A computational survey of outward shift of the neighbours and maximum shift of a host atom in zinc vacancies in crystals that contain sulfur

This table collects SevenNet-l3i5 results for the outward shift of the neighbours and maximum shift of a host atom of 11 zinc vacancies in crystals that contain sulfur. I performed the calculations with SevenNet 0.13.0.

| crystal | crystal structure | defect | mean outward shift of neighbours (Å) | max. shift of a host atom (Å) |
|---|---|---|---|---|
| Zn4TeSeS2 | Pm | Zn vacancy (site 2 of 4), cell of 31 atoms | -0.079 | 0.32 |
| Zn3Cd2Te2S3 | R3m | Zn vacancy (site 2 of 3), cell of 29 atoms | 0.184 | 0.31 |
| Zn2Cd2TeS3 | Pmm2 | Zn vacancy (next to 2 S and 2 Te), cell of 31 atoms | -0.117 | 0.29 |
| Zn6SeS5 | P3m1 | Zn vacancy (site 5 of 6), cell of 35 atoms | -0.223 | 0.29 |
| ZnHgS2 | P3m1 | Zn vacancy (site 2 of 3), cell of 35 atoms | 0.121 | 0.26 |
| Zn2SeS | R3m | Zn vacancy (next to 3 S and 1 Se), cell of 27 atoms | -0.040 | 0.17 |
| Zn5Se2S3 | R3m | Zn vacancy (site 4 of 5), cell of 29 atoms | -0.044 | 0.15 |
| Zn3Cd2SeS4 | R3m | Zn vacancy (next to 4 S), cell of 39 atoms | -0.023 | 0.13 |
| Zn2Cd3S5 | Cm | Zn vacancy (site 2 of 2), cell of 29 atoms | -0.032 | 0.13 |
| ZnS | I-4m2 | Zn vacancy, −1.2% biaxial strain in the (001) plane, cell of 31 atoms | -0.118 | 0.12 |
| MgZn2S3 | P3m1 | Zn vacancy (site 2 of 2), cell of 23 atoms | -0.080 | 0.11 |

Sorting the crystals by maximum shift of a host atom reveals no clear pattern in the outward shift of the neighbours. Of all entries, the Zn vacancy in Zn3Cd2Te2S3 has the largest outward shift of the neighbours (0.184 Å) and the Zn vacancy in Zn6SeS5 the smallest (-0.223 Å).